# Volume per atom, density and formation energy of crystals of four elements, computed values

The volume per atom, density and formation energy of the 10 crystals of four elements in the following table are calculated values, obtained with PBEsol as implemented in VASP 6.6.1. The mean atomic mass is fixed by the formula of each crystal and is therefore not a calculated quantity.

<table>
<tr><th>crystal</th><th>volume per atom (Å³)</th><th>density (g/cm³)</th><th>formation energy (eV/atom)</th><th>mean atomic mass (u)</th></tr>
<tr><td>Hf4SiGe3S4 (I-42m)</td><td>16.67</td><td>9.033</td><td>-1.20</td><td>90.68</td></tr>
<tr><td>LaLuBiSb (R3m)</td><td>31.02</td><td>8.626</td><td>-1.02</td><td>161.16</td></tr>
<tr><td>TaNb3Se16I2 (I222)</td><td>25.80</td><td>5.783</td><td>-0.60</td><td>89.86</td></tr>
<tr><td>Cd6TeSe3S2 (P31m)</td><td>27.92</td><td>5.468</td><td>-0.54</td><td>91.92</td></tr>
<tr><td>Cs2Rb2NCl (Pm)</td><td>36.64</td><td>3.672</td><td>-0.31</td><td>81.04</td></tr>
<tr><td>AlIn3As2P2 (C2)</td><td>25.32</td><td>4.782</td><td>-0.27</td><td>72.90</td></tr>
<tr><td>GaIn4As3P2 (R3m)</td><td>26.00</td><td>5.209</td><td>-0.19</td><td>81.57</td></tr>
<tr><td>PdIr5SiGe2 (Amm2)</td><td>14.42</td><td>15.877</td><td>-0.18</td><td>137.87</td></tr>
<tr><td>Zn3Si2GeP6 (P31m)</td><td>19.21</td><td>3.680</td><td>-0.16</td><td>42.57</td></tr>
<tr><td>Al3GaIn3Sb7 (R3m)</td><td>31.47</td><td>5.079</td><td>-0.08</td><td>96.25</td></tr>
</table>

- There is a general tendency for the density to be higher in crystals whose mean atomic mass is higher.
- The tendency does not hold for every pair. Al3GaIn3Sb7 has the higher mean atomic mass (96.25 u against 89.86 u for TaNb3Se16I2), yet its density of 5.079 g/cm³ is lower than that of TaNb3Se16I2, at 5.783 g/cm³.
- With a volume per atom of 31.47 Å³, against 25.80 Å³ for TaNb3Se16I2, Al3GaIn3Sb7 ends up less dense even though its atoms are heavier. Density equals mean atomic mass divided by volume per atom, and here the volume wins.
- The density ranges from 3.672 g/cm³ for Cs2Rb2NCl up to 15.877 g/cm³ for PdIr5SiGe2.
- Taken separately, the 3 crystals that contain germanium average 9.530 g/cm³ in density, and the rest average 5.517 g/cm³.